Films that contain aluminium: band gap, mean nearest-neighbour distance and ionisation energy

For 8 films that contain aluminium, the following table gives the band gap, mean nearest-neighbour distance and ionisation energy as calculated with PBE in VASP.

```
crystal             crystal structure                     film  band gap (eV)  mean nearest-neighbour distance (Å)  ionisation energy (eV)
Al3InO6(100)                        –  12 Å, In at the surface           3.05                                1.815                   6.539
Al4GaP5(11-20)                    R3m                    7.8 Å           1.39                                2.348                   5.690
Al3SbAsP(11-20)                  P3m1                    4.1 Å           1.86                                2.404                   5.554
Al2GaAs2P(100)                   Imm2                    8.0 Å           1.23                                2.394                   5.374
AlIn4P5(100)                     Imm2                    6.2 Å           0.77                                2.483                   5.347
Al2In3As2P3(11-20)                R3m                    6.2 Å           0.61                                2.481                   5.287
Al5SbAs3P(010)                   Imm2                    4.1 Å           1.34                                2.414                   5.021
GaAlSb2(010)                   Pmc2_1                   22.7 Å           0.55                                2.679                   4.579
```

On the whole, the band gap falls as the mean nearest-neighbour distance rises, with some exceptions. Compared with Al4GaP5(11-20), Al3SbAsP(11-20) has a larger mean nearest-neighbour distance, 2.404 Å against 2.348 Å, but a band gap that is larger, 1.86 eV against 1.39 eV.